**Zirconium vacancies and their maximum shift of a host atom, density of states near the Fermi level and defect formation energy**

The numbers below are calculated, not measured. They give maximum shift of a host atom, density of states near the Fermi level and defect formation energy for 9 zirconium vacancies, from PBE runs in Quantum ESPRESSO 7.5.

| crystal | crystal structure | defect | max. shift of a host atom (Å) | DOS within 0.4 eV of the Fermi level (states/eV per atom) | defect formation energy (eV) |
|---|---|---|---|---|---|
| ZrW2 | cubic Laves | Zr vacancy, cell of 23 atoms | 0.02 | 0.8 | 5.8 |
| ZrTaC2 | P4/mmm | Zr vacancy, cell of 31 atoms | 0.05 | 0.3 | 6.5 |
| ZrTi2O | Cmmm | Zr vacancy (4-fold site), cell of 31 atoms | 0.08 | 0.8 | 3.0 |
| ZrTi2N3 | P-3m1 | Zr vacancy, cell of 23 atoms | 0.09 | 0.4 | 2.6 |
| Zr3HfCN3 | R3m | Zr vacancy (site 2 of 3), cell of 31 atoms | 0.11 | 0.3 | 4.8 |
| Zr2TiN3 | P-3m1 | Zr vacancy, cell of 23 atoms | 0.13 | 0.3 | 3.0 |
| ZrHfCN | R3m | Zr vacancy, cell of 27 atoms | 0.13 | 0.2 | 5.1 |
| ZrAs | P6_3/mmc | Zr vacancy, cell of 31 atoms | 0.14 | 0.4 | 0.5 |
| ZrAl3 | I4/mmm | Zr vacancy, cell of 35 atoms | 0.24 | 0.4 | 1.0 |

The Zr vacancy in ZrW2 has the smallest maximum shift of a host atom here, 0.02 Å. At the other end is the Zr vacancy in ZrAl3, with 0.24 Å. If you sort by defect formation energy, the maximum shift of a host atom mostly drops as you go. A higher defect formation energy tends to mean a smaller maximum shift of a host atom. It doesn't hold for every pair. The Zr vacancy in ZrHfCN has a defect formation energy of 5.1 eV and the Zr vacancy in ZrTi2O one of 3.0 eV. Still, the maximum shift of a host atom of the Zr vacancy in ZrHfCN (0.13 Å) is larger than that of the Zr vacancy in ZrTi2O (0.08 Å). The defects are neutral. Their energies are for atoms exchanged with the pure elements.